The distance to the site's neighbours and change in volume per atom of 13 point defects in crystals that contain palladium were determined by PBEsol calculations in VASP and are presented below.

```
crystal      crystal structure                                             defect  mean distance to neighbours (Å)  change in volume (%)
CaPd3O4                  Pm-3n                          H-doped, cell of 32 atoms                           1.8434                 -0.68
SrPd3O4                  Pm-3n                          F-doped, cell of 32 atoms                           2.1613                  1.27
ZnPdP4                      Pc                         Cu-doped, cell of 24 atoms                           2.5258                 -0.21
Fe2NiPd                 P4/mmm                                             25% Co                           2.5652                 -0.07
Ni3Pd3Si2Ge                P-6                                             25% In                           2.5720                  4.47
Ti5NiPd2Si8                 Pm                                             10% Ta                           2.6111                  0.37
Pd3Pb2S2                  R-3m                                             25% As                           2.6288                 -2.59
CoPd                      P3m1                                             25% Fe                           2.6398                  0.92
NiPdSiGe                  Pmm2                                           12.5% Cu                           2.6447                  0.63
PdPtSi2                 Pmc2_1  12.5% As, +2.4% biaxial strain in the (010) plane                           2.6825                  1.10
PdSi                      Pnma                         Ag-doped, cell of 32 atoms                           2.6948                  0.78
Pd                         fcc                                            3.7% Ag                           2.7487                  0.31
ScPd3               Cu3Au type                         Al-doped, cell of 32 atoms                           2.7794                 -0.03
```

Of all entries, Al-doped ScPd3 shows the largest distance to the site's neighbours, 2.7794 Å, whereas the distance to the site's neighbours of H-doped CaPd3O4, 1.8434 Å, is the smallest. The present results reveal no clear association between change in volume per atom and distance to the site's neighbours.